This table lists the elastic constant C44 and mean nearest-neighbour distance of 14 crystals of space group I4_1/a. All values were calculated with PET-OMAD-S in UPET 0.3.1.

| crystal | C44 (GPa) | mean nearest-neighbour distance (Å) |
|---|---|---|
| WAsSe4 | 7.36 | 2.58 |
| KTcO4 | 11.89 | 1.90 |
| CaMoS4 | 16.39 | 2.31 |
| BiSbO4 | 22.61 | 2.00 |
| LaAsO4 | 24.55 | 1.86 |
| CaWO4 | 27.99 | 1.90 |
| SrWO4 | 29.81 | 1.92 |
| CaMoO4 | 32.68 | 1.89 |
| SrMoO4 | 32.93 | 1.91 |
| VAlO4 | 34.33 | 1.74 |
| NiAu2O4 | 35.47 | 1.91 |
| InAsO4 | 35.78 | 1.82 |
| BiVO4 | 46.41 | 1.84 |
| YAsO4 | 57.65 | 1.83 |

Compare the elastic constant C44 with the mean nearest-neighbour distance. On the whole, a higher elastic constant C44 comes with a smaller mean nearest-neighbour distance. NiAu2O4 and LaAsO4 break the pattern. NiAu2O4 has the higher elastic constant C44, at 35.47 GPa against 24.55 GPa. Its mean nearest-neighbour distance, 1.91 Å, is larger than the 1.86 Å of LaAsO4. Of all crystals here, WAsSe4 has the largest mean nearest-neighbour distance: 2.58 Å. VAlO4 has the smallest mean nearest-neighbour distance: 1.74 Å.